## Computed formation energy and mean nearest-neighbour distance for crystals of space group Amm2

The table holds 14 crystals of space group Amm2 with their formation energy and mean nearest-neighbour distance, all calculated with PBE using VASP.

| crystal | formation energy (eV/atom) | mean nearest-neighbour distance (Å) |
|---|---|---|
| BaCaNb2O6 | -2.828 | 2.1546 |
| CaTiSeO2 | -2.339 | 2.1624 |
| MgV2SnO8 | -1.975 | 1.8606 |
| CaZn2CdO4 | -1.647 | 2.0579 |
| IrWO5 | -1.381 | 1.9067 |
| Sc6Al3InN10 | -1.349 | 2.1340 |
| Zr5HfTi4Si6 | -0.852 | 2.7000 |
| Ta2Ag2P3Cl3 | -0.348 | 2.5195 |
| HfTaSi | -0.318 | 2.7727 |
| TiPbTe3 | -0.314 | 2.7825 |
| SrZrGa2Pb2 | -0.242 | 2.9573 |
| In4SbAs2P | -0.179 | 2.6572 |
| BaCaLi2Zn2 | -0.102 | 3.0261 |
| In3Pt3BC | 0.252 | 2.3584 |

The formation energy runs from -2.828 eV/atom for BaCaNb2O6 up to 0.252 eV/atom for In3Pt3BC. On the whole the formation energy goes up with the mean nearest-neighbour distance, with some exceptions. I note HfTaSi as an exception. Against In3Pt3BC, it has the larger mean nearest-neighbour distance (2.7727 Å against 2.3584 Å), while its formation energy is lower (-0.318 eV/atom against 0.252 eV/atom). Similar mean nearest-neighbour distance, different formation energy: BaCaNb2O6 has 2.1546 Å and -2.828 eV/atom, Sc6Al3InN10 has 2.1340 Å and -1.349 eV/atom. These calculations don't tell me whether all of these crystals can actually be made. Some exist only on paper.